## Effective electron mass, mean nearest-neighbour distance and minimum direct gap for a set of crystals of space group C2

The following 12 crystals of space group C2 are listed with their effective electron mass, mean nearest-neighbour distance and minimum direct gap, as calculated with PBE in the program VASP 6.6.1.

```json
[
  {"crystal": "Si3Ge3N8", "electron mass (mₑ)": 0.34, "mean nearest-neighbour distance (Å)": 1.7728, "minimum direct gap (eV)": 2.842},
  {"crystal": "YInSi2O7", "electron mass (mₑ)": 0.47, "mean nearest-neighbour distance (Å)": 1.7468, "minimum direct gap (eV)": 3.481},
  {"crystal": "HfCdSi2O7", "electron mass (mₑ)": 0.49, "mean nearest-neighbour distance (Å)": 1.7326, "minimum direct gap (eV)": 3.717},
  {"crystal": "Mg2SiSnAs4", "electron mass (mₑ)": 0.08, "mean nearest-neighbour distance (Å)": 2.4913, "minimum direct gap (eV)": 0.829},
  {"crystal": "Al2Ag2TeSe3", "electron mass (mₑ)": 0.12, "mean nearest-neighbour distance (Å)": 2.5170, "minimum direct gap (eV)": 1.041},
  {"crystal": "Na6TaNbO16", "electron mass (mₑ)": 1.68, "mean nearest-neighbour distance (Å)": 1.7752, "minimum direct gap (eV)": 2.714},
  {"crystal": "Na4SiCO6", "electron mass (mₑ)": 0.56, "mean nearest-neighbour distance (Å)": 1.7404, "minimum direct gap (eV)": 2.850},
  {"crystal": "Ga3In2P5", "electron mass (mₑ)": 0.07, "mean nearest-neighbour distance (Å)": 2.4250, "minimum direct gap (eV)": 1.033},
  {"crystal": "SiGe3S8", "electron mass (mₑ)": 0.64, "mean nearest-neighbour distance (Å)": 2.1942, "minimum direct gap (eV)": 2.038},
  {"crystal": "RbAgBi2O4", "electron mass (mₑ)": 0.75, "mean nearest-neighbour distance (Å)": 2.1667, "minimum direct gap (eV)": 2.156},
  {"crystal": "Ge2Se3S", "electron mass (mₑ)": 1.00, "mean nearest-neighbour distance (Å)": 2.3301, "minimum direct gap (eV)": 1.845},
  {"crystal": "Cd4P6ICl", "electron mass (mₑ)": 0.32, "mean nearest-neighbour distance (Å)": 2.4496, "minimum direct gap (eV)": 1.538}
]
```

The mean nearest-neighbour distance ranges from 1.7326 Å for HfCdSi2O7 to 2.5170 Å for Al2Ag2TeSe3. As a rule, a larger mean nearest-neighbour distance goes with a smaller minimum direct gap, though the pattern is not strict. YInSi2O7 and Na4SiCO6 go against this tendency. The mean nearest-neighbour distance of YInSi2O7 is larger (1.7468 Å against 1.7404 Å), while its minimum direct gap is larger: 3.481 eV against 2.850 eV.